## The volume per atom and Young's modulus of crystals that contain gallium

We calculated the volume per atom and Young's modulus of 13 crystals that contain gallium with PET-MAD-S 1.6 in UPET 0.3.1. The table reports the results.

| crystal | structure | volume per atom (Å³) | Young's modulus (GPa) |
|---|---|---|---|
| GaInBiAs | Pmm2 | 30.1 | 62 |
| GaIn5BiP5 | Pmm2 | 26.5 | 68 |
| GaCuTeSe | P3m1 | 24.7 | 63 |
| AlGa5Sb3P3 | Cm | 24.3 | 95 |
| Al2Ga4SbAs5 | Pm | 23.9 | 93 |
| Ga2In2SeS3 | Pm | 23.9 | 51 |
| AlGa3In2P6 | P3m1 | 22.1 | 104 |
| AlGaInP3 | Imm2 | 22.1 | 105 |
| Al2Ga4SbP5 | Pm | 21.7 | 107 |
| Ga4InAs4N | R3m | 21.2 | 105 |
| AlGa2AsP2 | Imm2 | 21.1 | 113 |
| Ga3AlAs4 | Pm-3m | 18.7 | 100 |
| ScGa6InN8 | P-42m | 12.2 | 224 |

Among these crystals, GaInBiAs reaches the largest volume per atom. The crystal with the smallest volume per atom is ScGa6InN8. As a rule, a larger volume per atom goes with a lower Young's modulus, though the rule need not hold for every pair. GaIn5BiP5 and Ga2In2SeS3 form an exception. The volume per atom of GaIn5BiP5 (26.5 Å³) is larger than that of Ga2In2SeS3 (23.9 Å³). Even so, the Young's modulus of GaIn5BiP5 (68 GPa) is higher than that of Ga2In2SeS3 (51 GPa).

Whether each of these crystals can actually be made is not settled by such calculations. Some are known only on paper.